Below are 7 point defects in crystals that contain tin with their maximum gap near the Fermi level and maximum atomic spin moment. We computed them with LAK, using VASP. Before the calculations, the structures were relaxed with PBE.

```
crystal    crystal structure                        defect  max. gap near the Fermi level (eV)  max. spin moment of an atom (μB)
MgSn2O3               P2_1/m    Au-doped, cell of 24 atoms                                0.96                               0.5
HfSn3O8                 C2/m                       12.5% N                                2.11                               0.7
Mg2GeSnO6                 R3    In-doped, cell of 40 atoms                                3.19                               0.2
LiInSnO4              Pmc2_1  In vacancy, cell of 27 atoms                                1.40                               0.5
Mg4GeSnO8               P3m1    Ag-doped, cell of 28 atoms                                1.33                               0.5
Sn2SeS3                 Ima2    Fe-doped, cell of 24 atoms                                0.51                               2.2
ZnAl6SnN8                 Pm     C-doped, cell of 32 atoms                                3.04                               0.2
```

Where the maximum atomic spin moment is larger, the maximum gap near the Fermi level is usually smaller. Compare HfSn3O8 with 12.5% N and Au-doped MgSn2O3. HfSn3O8 with 12.5% N has a larger maximum atomic spin moment (0.7 μB, against 0.5 μB for Au-doped MgSn2O3), but a larger maximum gap near the Fermi level (2.11 eV, against 0.96 eV). Across the table, the maximum gap near the Fermi level ranges from 0.51 eV for Fe-doped Sn2SeS3 to 3.19 eV for In-doped Mg2GeSnO6.